The table below lists the electron affinity, ionisation energy and band gap of 12 films that contain scandium, as calculated with revPBE in SIESTA 5.4.2. The calculations were performed on structures previously relaxed with PBEsol.

```
crystal,crystal structure,film,electron affinity (eV),ionisation energy (eV),band gap (eV)
Sc2O3(0001),R-3c,7.1 Å,3.31,8.202,4.9
ScZnAlO4(11-20),R3m,8.0 Å,2.24,5.612,3.4
BaScIO2(100),Cmcm,12.1 Å,3.80,5.640,1.8
Sc4InN5(110),C2/m,12.1 Å,2.44,3.411,1.0
Sc2InN3(001),–,"10 Å, Sc at the surface",2.52,3.317,0.8
YScInN3(001),–,"10 Å, Y at the surface",1.64,2.338,0.7
Sc3AlIn2N6(100),C2/m,9.5 Å,3.11,3.620,0.5
YSc2AlN4(010),Cm,7.9 Å,2.31,2.780,0.5
ScAlInN3(11-20),P3m1,9.4 Å,3.41,3.858,0.4
ScN(110),–,"10 Å, Sc at the surface",2.38,2.808,0.4
ScAlN2(010),C2/m,4.5 Å,3.03,3.413,0.4
ScInN2(110),P4/mmm,4.6 Å,3.37,3.553,0.2
```

A tendency can be seen in the table: where the ionisation energy is higher, the electron affinity is usually larger too. The trend does not hold for ScZnAlO4(11-20) and Sc2InN3(001): although ScZnAlO4(11-20) has the higher ionisation energy of the two (5.612 eV against 3.317 eV), its electron affinity of 2.24 eV is smaller than the 2.52 eV of Sc2InN3(001).